## Films with (10-10) faces: surface energy and mean nearest-neighbour distance

The 9 films with (10-10) faces in this table are compared by surface energy and mean nearest-neighbour distance. The calculations used PBEsol and were run in GPAW.

| crystal | crystal structure | film | surface energy (J/m²) | mean nearest-neighbour distance (Å) |
|---|---|---|---|---|
| MoSiC2(10-10) | P6_3mc | 5.4 Å | 1.793 | 1.8600 |
| VAlC2(10-10) | P6_3mc | 14.3 Å | 1.922 | 1.9202 |
| TiMoN2(10-10) | P-3m1 | 4.9 Å | 2.142 | 2.0327 |
| GaAs(10-10) | wurtzite | 13.8 Å | 0.587 | 2.4384 |
| LiBr(10-10) | wurtzite | 3.6 Å | 0.155 | 2.4404 |
| NaS(10-10) | P-62m | 11.0 Å | 0.480 | 2.4527 |
| Ga4In2Au3(10-10) | P-3m1 | 7.7 Å | 0.911 | 2.6205 |
| Na3Bi(10-10) | P6_3/mmc | 14.0 Å | 0.632 | 3.0376 |
| K2HgAs(10-10) | P6_3/mmc | 13.5 Å | 0.081 | 3.0572 |

Of the crystals listed, TiMoN2(10-10) has the highest surface energy, 2.142 J/m², and K2HgAs(10-10) has the lowest, 0.081 J/m². Sorted by surface energy, the crystals fall roughly into the reverse order by mean nearest-neighbour distance. A higher surface energy usually comes with a smaller mean nearest-neighbour distance. The tendency does not hold for Na3Bi(10-10) and LiBr(10-10). The surface energy of Na3Bi(10-10), 0.632 J/m², is higher than that of LiBr(10-10), 0.155 J/m², but its mean nearest-neighbour distance, 3.0376 Å, is larger than the 2.4404 Å of LiBr(10-10).